Using PBEsol in VASP, we calculated the ionisation energy and band gap of 6 sheets that contain zinc, which the table below summarizes. All structures used here were relaxed beforehand with PBE.

| crystal | ionisation energy (eV) | band gap (eV) |
|---|---|---|
| Mg2ZnCl6 | 8.0 | 4.66 |
| MgZnCl4 | 8.0 | 4.43 |
| ZnCd2Cl6 | 7.9 | 3.90 |
| Ca2ZnCl6 | 7.9 | 4.17 |
| MgMnZn2Cl8 | 6.4 | 2.06 |
| MnZnCl4 | 6.4 | 1.80 |

A higher ionisation energy is, in most cases, accompanied by a larger band gap. Of the crystals in the table, Mg2ZnCl6 has the largest band gap (4.66 eV) and MnZnCl4 the smallest band gap (1.80 eV).